Listed here are 8 sheets that contain nitrogen with their layer spacing, mean nearest-neighbour distance and energy above the bulk. I obtained every value from PET-OMAD-S+D3(BJ) calculations run in UPET 0.3.1.

| crystal | form | layer spacing (Å) | mean nearest-neighbour distance (Å) | energy above the bulk (J/m²) |
|---|---|---|---|---|
| ZrNCl | 2 layers | 8.92 | 2.310 | 0.4 |
| ZrTiN2Cl2 | 2 layers | 8.86 | 2.206 | 0.5 |
| HfTi3N4Cl4 | 2 layers | 7.53 | 2.140 | 0.4 |
| Zn2NCl | 2 layers | 6.36 | 2.027 | 0.5 |
| AlB3P2N2 | 2 layers | 6.11 | 1.611 | 0.5 |
| NbAlBr2N2 | 2 layers | 5.41 | 2.174 | 0.6 |
| B4PN3 | 5 layers | 3.71 | 1.509 | 0.4 |
| AgNO2 | 2 layers | 3.67 | 1.454 | 0.5 |

The layer spacing is largest for ZrNCl and smallest for AgNO2. On the whole, the mean nearest-neighbour distance rises with the layer spacing, though not for every pair. Zn2NCl and NbAlBr2N2 go against this: Zn2NCl has the larger layer spacing of the two (6.36 Å against 5.41 Å), yet its mean nearest-neighbour distance is smaller (2.027 Å against 2.174 Å).